Table of lattice parameter c and net spin moment per atom for crystals of space group Cm that contain antimony

Below are 8 crystals of space group Cm that contain antimony with their lattice parameter c and net spin moment per atom. I computed every value in VASP at the PBE level.

```
crystal       c (Å)  net moment per atom (μB)
MnSnSbAsO8    6.858                      0.41
Mn2CuAuSb2    7.675                      0.00
Mn2BiSbO6     8.073                      0.80
MnGeSb2TeSe4  9.093                      0.55
Co2Ni2Pb3Sb9  9.149                      0.00
Ni4Sn3Sb9     9.150                      0.00
Ti2BiSbO6     9.428                      0.17
Fe2BiSbO6     9.937                      0.99
```

Across this table, the net spin moment per atom shows no clear dependence on the lattice parameter c. The 3 crystals that contain bismuth have a mean net spin moment per atom of 0.65 μB, the others one of 0.19 μB.